The table below lists the bulk modulus, shear modulus, volume per atom and formation energy of 14 crystals that contain oxygen, calculated with MACE-MPA-0 in MACE.

```
crystal	structure	bulk modulus (GPa)	shear modulus (GPa)	volume per atom (Å³)	formation energy (eV/atom)
TaBiP4O10	Pc	43	19	15.4	-1.876
Zn3N2O8	P2_1/c	83	31	10.5	-0.680
MgSc2Si2O8	P-3c1	96	28	13.4	-3.156
LaYGe2O7	C2	105	31	15.2	-2.762
BaSrPb2O6	P4/mmm	106	52	16.1	-1.800
AlInCu2O4	R-3m	130	44	12.3	-1.644
BaSc2HfO6	Pmc2_1	146	61	13.0	-3.427
Y2PdO4	I4/mmm	153	48	13.4	-2.697
Sc2TaNbO8	P1	155	69	12.1	-3.244
ZnAlNO	Pca2_1	155	74	11.4	-1.561
Ba2SrHf3O9	P-3m1	161	97	14.6	-3.524
ZrHf2TiO2	C2/m	174	70	14.9	-1.770
GdYAl2O6	R32	193	104	10.5	-3.427
SiO2	I4_1/amd	221	144	8.9	-2.716
```

Of the crystals in the table, SiO2 has the highest bulk modulus, at 221 GPa, and TaBiP4O10 has the lowest, at 43 GPa. Sorting the table by bulk modulus shows the shear modulus changing in the same direction in most cases, if not in all. Not every pair follows it, however. For MgSc2Si2O8 the bulk modulus is 96 GPa and for Zn3N2O8 it is 83 GPa, so MgSc2Si2O8 has the higher bulk modulus, but its shear modulus of 28 GPa is lower than the 31 GPa found for Zn3N2O8.